This table covers maximum shift of a host atom and defect formation energy for 12 point defects in crystals that contain nitrogen. The numbers come from calculations. They were run in MACE with MACE-MPA-0+D3(BJ).

```
crystal	crystal structure	defect	max. shift of a host atom (Å)	defect formation energy (eV)
Si4GeSnN8	Pm	N vacancy (site 1 of 8), cell of 27 atoms	0.54	2.0
Ge2SiN4	Cc	Ge-on-Si antisite, cell of 28 atoms	0.10	2.3
AlGa2N3	P3m1	Al vacancy (site 1 of 2), cell of 35 atoms	0.33	9.0
AlGaInN3	P3m1	N interstitial, cell of 25 atoms	0.68	2.5
Al3Ga2InN6	Pm	Ga interstitial, cell of 25 atoms	1.13	6.8
YAl2GaN4	P3m1	O interstitial, cell of 33 atoms	0.48	-0.9
SiGeN2O	Cc	N interstitial, cell of 31 atoms	1.42	3.8
ScInN2	P3m1	N interstitial, cell of 37 atoms	0.45	1.7
HfNCl	R-3m	Hf vacancy, +1.6% biaxial strain in the (0001) plane, cell of 23 atoms	0.21	10.8
Si2Ge3SnN8	Pm	N interstitial, cell of 29 atoms	0.56	3.6
Sc3AlN4	C2/m	Al-on-Sc antisite (site 2 of 2), cell of 32 atoms	0.09	2.0
Mg4HfN4	P-43m	N interstitial, cell of 37 atoms	0.57	1.3
```

Sort the crystals by maximum shift of a host atom. The defect formation energy then shows no clear order. The top value of the maximum shift of a host atom belongs to the N interstitial in SiGeN2O: 1.42 Å. The bottom value belongs to the Al-on-Sc antisite in Sc3AlN4: 0.09 Å.

All defects here carry no charge. Atoms are exchanged with the pure elements.